### Crystals that contain titanium: shear modulus, elastic constant C44 and Poisson's ratio

The table lists the shear modulus, elastic constant C44 and Poisson's ratio of 16 crystals that contain titanium. All values were calculated with PBE in GPAW 26.7.0.

```
crystal	shear modulus (GPa)	C44 (GPa)	Poisson's ratio
TiGe (rock salt)	26	5.17	0.39
Ti3AlGe (Pm-3m)	39	13.61	0.31
Zr3TiH8 (I4/mmm)	22	24.19	0.42
MgTiSe3 (R-3)	26	24.40	0.30
Ti3Ag (Cu3Au type)	28	32.20	0.39
LaTiBiO6 (P312)	45	48.45	0.33
TiSiC2 (P6_3mc)	77	52.71	0.31
TiGeO3 (cubic perovskite)	83	74.16	0.30
TiZn3 (Cu3Au type)	44	75.52	0.31
ZrTiPb2O6 (P4/mmm)	84	77.38	0.28
TiAl (P4/mmm)	69	112.72	0.25
TiO2 (rutile)	109	114.64	0.28
TiNbAlC (P-6m2)	115	125.54	0.21
ZrTiN2 (P4/mmm)	166	136.60	0.23
TiNbC2 (P4/mmm)	210	185.90	0.20
TiB2 (P6/mmm)	258	258.57	0.12
```

The highest Poisson's ratio in the table belongs to Zr3TiH8 (0.42). The lowest Poisson's ratio belongs to TiB2 (0.12). The Poisson's ratio largely runs against the elastic constant C44. Crystals with a higher elastic constant C44 mostly show a lower Poisson's ratio. Compare Ti3Ag with Ti3AlGe. The elastic constant C44 of Ti3Ag is higher, at 32.20 GPa against 13.61 GPa. But its Poisson's ratio is higher, at 0.39 against 0.31. TiSiC2 and MgTiSe3 form another counterexample. The elastic constant C44 of TiSiC2 is higher (52.71 GPa against 24.40 GPa), while its Poisson's ratio is higher (0.31 against 0.30).